Table of formation energy, Poisson's ratio and maximum zone-centre phonon frequency without LO shift for crystals that contain gallium

For 7 crystals that contain gallium, PET-MAD-S 1.6 calculations in UPET 0.3.1 yield the formation energy, Poisson's ratio and maximum zone-centre phonon frequency without LO shift shown in the table.

```
crystal	formation energy (eV/atom)	Poisson's ratio	max. phonon at Γ, no LO shift (cm⁻¹)
Al3Ga2InP6 (P31m)	-0.59	0.26	420.13
AlGaIn4As6 (Cm)	-0.41	0.28	338.10
GaBP2 (P-4m2)	-0.29	0.21	687.43
GaIn4Sb5 (Imm2)	-0.23	0.28	201.02
Al2GaBi2P (Imm2)	-0.14	0.26	406.93
Ga2SnPbAs2P2 (Cm)	-0.05	0.30	298.96
Na6ZnGa2 (R-3m)	-0.05	0.32	244.94
```

The Poisson's ratio ranges from 0.21 for GaBP2 up to 0.32 for Na6ZnGa2. In general, where the maximum zone-centre phonon frequency without LO shift is higher, the Poisson's ratio is lower.

One exception is Ga2SnPbAs2P2 compared with GaIn4Sb5. Its maximum zone-centre phonon frequency without LO shift is higher (298.96 cm⁻¹ against 201.02 cm⁻¹), while its Poisson's ratio is higher (0.30 against 0.28). Crystals that contain phosphorus, 4 in all, average 0.26 in Poisson's ratio, against 0.29 for the remainder.